**Crystals of three elements and their calculated volume per atom and density**

The following values of volume per atom and density were obtained from PBE+D4 calculations in VASP for 13 crystals of three elements. The mean atomic mass is given by the formula of each crystal and does not come from the calculations.

<table>
<tr><th>crystal</th><th>structure</th><th>mean atomic mass (u)</th><th>volume per atom (Å³)</th><th>density (g/cm³)</th></tr>
<tr><td>NaCN</td><td>Imm2</td><td>16.3</td><td>16.07</td><td>1.69</td></tr>
<tr><td>BPO4</td><td>I-4</td><td>17.6</td><td>10.56</td><td>2.77</td></tr>
<tr><td>KMgF3</td><td>cubic perovskite</td><td>24.1</td><td>13.04</td><td>3.07</td></tr>
<tr><td>CaMn2P2</td><td>P-3m1</td><td>42.4</td><td>16.34</td><td>4.31</td></tr>
<tr><td>Ca3AsP</td><td>Pm-3m</td><td>45.2</td><td>29.64</td><td>2.53</td></tr>
<tr><td>KTaO3</td><td>cubic perovskite</td><td>53.6</td><td>12.93</td><td>6.88</td></tr>
<tr><td>BaZrO3</td><td>cubic perovskite</td><td>55.3</td><td>14.98</td><td>6.13</td></tr>
<tr><td>EuZn2P2</td><td>P-3m1</td><td>68.9</td><td>19.04</td><td>6.01</td></tr>
<tr><td>SrAuSi3</td><td>I4mm</td><td>73.8</td><td>19.06</td><td>6.43</td></tr>
<tr><td>Sr3SnO</td><td>Pm-3m</td><td>79.5</td><td>27.10</td><td>4.87</td></tr>
<tr><td>Pd3PbC</td><td>Pm-3m</td><td>107.7</td><td>15.30</td><td>11.69</td></tr>
<tr><td>Lu2AlSb2</td><td>Immm</td><td>124.1</td><td>23.95</td><td>8.60</td></tr>
<tr><td>CePt3B</td><td>P4mm</td><td>147.2</td><td>16.00</td><td>15.28</td></tr>
</table>

Among these crystals, the density of CePt3B is the highest, at 15.28 g/cm³. That of NaCN is the lowest, at 1.69 g/cm³. On the whole, a higher density goes together with a higher mean atomic mass in this table. The tendency does not hold for every pair. For KTaO3, the density is higher than for Sr3SnO (6.88 g/cm³ and 4.87 g/cm³), but the mean atomic mass is lower (53.6 u and 79.5 u). Density is the mean atomic mass divided by the volume per atom. The volume per atom is 27.10 Å³ for Sr3SnO and 12.93 Å³ for KTaO3, so the atoms of Sr3SnO, though heavier, are spread over enough room to give it the lower density.